Here are 12 crystals of two elements with their densities. The values come from TM calculations run in VASP 6.6.1. The values for mean atomic mass follow from the formula alone and weren't calculated.

| crystal | mean atomic mass (u) | density (g/cm³) |
|---|---|---|
| PtAs (NiAs type) | 135 | 12.85 |
| GaSb (zinc blende) | 96 | 5.55 |
| PtSb (NiAs type) | 158 | 12.91 |
| ZnS (wurtzite) | 49 | 4.16 |
| NbNi (Pmma) | 76 | 9.04 |
| RhIr (R-3m) | 148 | 17.64 |
| Ni3Pt (Cu3Au type) | 93 | 13.15 |
| SiGe3 (P3m1) | 61 | 4.74 |
| Ti3C2 (R-3m) | 34 | 4.65 |
| TeSe3 (R-3c) | 91 | 6.38 |
| VAu (P4/nmm) | 124 | 13.51 |
| InN (zinc blende) | 64 | 6.82 |

There is a general tendency for the density to be higher where the mean atomic mass is higher, with some exceptions. GaSb and NbNi go against it. The mean atomic mass of GaSb is higher than that of NbNi (96 u and 76 u), but the density of GaSb is lower: 5.55 g/cm³ compared with 9.04 g/cm³. Why is GaSb less dense when its atoms are heavier? They take up more room, 28.7 Å³ per atom versus 13.9 Å³ for NbNi, and with density being mean atomic mass divided by volume per atom, that's the whole story. A further case is PtAs versus Ni3Pt: with 135 u against 93 u, PtAs has a higher mean atomic mass, but with 12.85 g/cm³ against 13.15 g/cm³, its density is lower. Taking the 3 crystals that contain platinum as one group, their mean density is 12.97 g/cm³, while the other crystals average 8.05 g/cm³. RhIr has the highest density in the table (17.64 g/cm³), and ZnS has the lowest density (4.16 g/cm³).